### Films with (100) faces: band gap, electron affinity and ionisation energy

This section reports calculated band gap, electron affinity and ionisation energy for 6 films with (100) faces. All values come from PBEsol calculations carried out in CP2K. Structural relaxation was carried out separately, with PBE, before the present calculations were run.

| crystal | crystal structure | film | band gap (eV) | electron affinity (eV) | ionisation energy (eV) |
|---|---|---|---|---|---|
| MgNiF4(100) | Cmmm | 13.2 Å | 0.6 | 6.8 | 7.44 |
| ZrO2(100) | Pca2_1 | 8.0 Å | 3.6 | 3.6 | 7.27 |
| SrBr2(100) | Pnma | 17.3 Å | 4.1 | 2.9 | 7.07 |
| Al3Ga2As3P2(100) | Imm2 | 4.0 Å | 1.9 | 3.9 | 5.76 |
| TeSe(100) | C2 | 11.0 Å | 0.6 | 4.8 | 5.44 |
| Cs2Se3(100) | Cmc2_1 | 12.2 Å | 0.8 | 3.5 | 4.39 |

Taken as a whole, the table suggests that a smaller band gap usually accompanies a larger electron affinity. One departure from the trend involves ZrO2(100) and Cs2Se3(100). The electron affinity is 3.6 eV for ZrO2(100) and 3.5 eV for Cs2Se3(100), whereas the band gap is 3.6 eV and 0.8 eV respectively, so the band gap of ZrO2(100) is larger despite its larger electron affinity.